For 6 crystals of the CsCl type, formation energy, degree of spin polarisation near the Fermi level, lattice parameter a and density were calculated with PBE in GPAW 26.7.0. The table sums up what came out. PBE usually gives volumes slightly larger than measured, so densities come out slightly too low.

| crystal | formation energy (eV/atom) | degree of spin polarisation (%) | a (Å) | density (g/cm³) |
|---|---|---|---|---|
| HfV | 0.1649 | 29 | 3.330 | 10.3 |
| VFe | −0.1346 | 60 | 2.889 | 7.4 |
| MnHg | 0.3026 | 60 | 3.303 | 11.8 |
| FeRh | −0.0380 | 80 | 3.015 | 9.6 |
| MnAl | −0.0877 | 82 | 2.948 | 5.3 |
| CoPd | 0.1865 | 88 | 3.004 | 10.1 |

Sorting by lattice parameter a mostly sorts by density as well: crystals with a larger lattice parameter a generally show a higher density. HfV and MnHg are a case where it does not hold. HfV has 3.330 Å for lattice parameter a and MnHg has 3.303 Å, yet the density of HfV is lower, at 10.3 g/cm³ against 11.8 g/cm³.